For 13 crystals of space group R3m, the table gives the maximum zone-centre phonon frequency without LO shift and elastic constant C33 as obtained from PET-OMat-S calculations carried out with UPET. No calculation enters the mean atomic mass. It follows from the formula of each crystal.

```
crystal,"max. phonon at Γ, no LO shift (cm⁻¹)",mean atomic mass (u),C33 (GPa)
BaZrPI,306.38,96.6,61.56
MgRuAs2,271.05,68.8,72.97
Ga4B3Sb7,553.34,83.1,128.17
Al3Ga4As7,365.47,63.2,128.99
BaNiIr2,196.42,145.1,129.30
CoNiPdIrSi8,377.38,53.4,200.50
TiCoPt3Si10,382.66,64.9,246.81
ScGaIn3N5,619.76,52.9,247.34
GaIn4N5,616.42,59.9,253.99
TaVC2,629.98,64.0,272.56
Ti3Mo2C2N3,661.40,40.2,405.15
Sc4Al2InN7,669.55,31.9,419.71
AlB4PN4,1141.18,15.7,653.39
```

The elastic constant C33 ranges from 61.56 GPa for BaZrPI to 653.39 GPa for AlB4PN4. The maximum zone-centre phonon frequency without LO shift and the elastic constant C33 go roughly hand in hand: a higher maximum zone-centre phonon frequency without LO shift usually comes with a higher elastic constant C33. An exception is found in BaZrPI and BaNiIr2, where the crystal with the higher maximum zone-centre phonon frequency without LO shift, BaZrPI (306.38 cm⁻¹ against 196.42 cm⁻¹), has the lower elastic constant C33, 61.56 GPa against 129.30 GPa. The 5 crystals that contain nitrogen have a mean elastic constant C33 of 395.92 GPa, compared with 155.11 GPa for the rest. These results say nothing about whether all of the crystals can be made. A number of them exist only on paper.